### Fermi velocity and density of states near the Fermi level of crystals of space group R-3m from calculation

The table lists the Fermi velocity and density of states near the Fermi level of 9 crystals of space group R-3m, calculated with r2SCAN in VASP. The crystal structures were relaxed beforehand with PBEsol. The mean atomic mass is derived from the composition and does not depend on the calculations.

```json
[
  {"crystal": "MnFe3", "mean atomic mass (u)": 55.62, "mean Fermi velocity (×10⁵ m/s)": 3.29, "DOS within 0.2 eV of the Fermi level (states/eV per atom)": 0.749},
  {"crystal": "CoPt", "mean atomic mass (u)": 127.01, "mean Fermi velocity (×10⁵ m/s)": 4.46, "DOS within 0.2 eV of the Fermi level (states/eV per atom)": 0.864},
  {"crystal": "AgInTe2", "mean atomic mass (u)": 119.47, "mean Fermi velocity (×10⁵ m/s)": 6.15, "DOS within 0.2 eV of the Fermi level (states/eV per atom)": 0.477},
  {"crystal": "CoPd", "mean atomic mass (u)": 82.68, "mean Fermi velocity (×10⁵ m/s)": 3.88, "DOS within 0.2 eV of the Fermi level (states/eV per atom)": 1.019},
  {"crystal": "PtGeO2", "mean atomic mass (u)": 74.93, "mean Fermi velocity (×10⁵ m/s)": 4.81, "DOS within 0.2 eV of the Fermi level (states/eV per atom)": 0.372},
  {"crystal": "KSnS2", "mean atomic mass (u)": 55.48, "mean Fermi velocity (×10⁵ m/s)": 2.46, "DOS within 0.2 eV of the Fermi level (states/eV per atom)": 0.756},
  {"crystal": "Mn2SeO", "mean atomic mass (u)": 51.21, "mean Fermi velocity (×10⁵ m/s)": 3.79, "DOS within 0.2 eV of the Fermi level (states/eV per atom)": 0.445},
  {"crystal": "CoNi", "mean atomic mass (u)": 58.81, "mean Fermi velocity (×10⁵ m/s)": 3.79, "DOS within 0.2 eV of the Fermi level (states/eV per atom)": 1.006},
  {"crystal": "FeNi3", "mean atomic mass (u)": 57.98, "mean Fermi velocity (×10⁵ m/s)": 3.51, "DOS within 0.2 eV of the Fermi level (states/eV per atom)": 0.916}
]
```

Among these crystals, the Fermi velocity is highest for AgInTe2, at 6.15 ×10⁵ m/s, and lowest for KSnS2, at 2.46 ×10⁵ m/s. As a tendency, the Fermi velocity is higher for the crystals with a higher mean atomic mass. MnFe3 does not follow this tendency: its mean atomic mass is higher than that of Mn2SeO (55.62 u compared with 51.21 u), yet its Fermi velocity is lower (3.29 ×10⁵ m/s compared with 3.79 ×10⁵ m/s). The series CoNi 3.79 ×10⁵ m/s, CoPd 3.88 ×10⁵ m/s, CoPt 4.46 ×10⁵ m/s differs in one element only, taken down its group, and the Fermi velocity increases throughout.